For 10 crystals that contain tin, the mean nearest-neighbour distance and formation energy were calculated with rev-vdW-DF2, using VASP 6.6.1, and are listed in the table. The mean atomic mass comes from the formula of each crystal rather than from the calculations.

```
crystal,mean nearest-neighbour distance (Å),formation energy (eV/atom),mean atomic mass (u)
Si4GeSnC4 (P3m1),1.986,-0.07,35.17
MgSnTeS (Pmn2_1),2.760,-0.82,75.67
CdSnTeS (Pmn2_1),2.722,-0.32,97.69
CdGe2SnO4 (Cm),1.985,-1.20,55.05
GeSn3Se8 (P-3m1),2.676,-0.28,88.38
BaSnO2 (P4/nmm),2.406,-1.89,72.01
Ge2SnSb2Te6 (R3m),2.963,-0.13,115.74
Si4Ge2SnC3 (P3m1),2.101,0.10,41.23
GeSn2Pb3 (P3m1),2.832,0.23,155.27
GeSnS2 (P1),2.514,-0.49,63.86
```

Crystals with a higher mean atomic mass tend to have a larger mean nearest-neighbour distance as well. Compare CdSnTeS with MgSnTeS: the mean atomic mass is 97.69 u for CdSnTeS and 75.67 u for MgSnTeS, so CdSnTeS has the higher mean atomic mass. Its mean nearest-neighbour distance, however, is smaller, 2.722 Å against 2.760 Å. The mean nearest-neighbour distance ranges from 1.985 Å for CdGe2SnO4 to 2.963 Å for Ge2SnSb2Te6.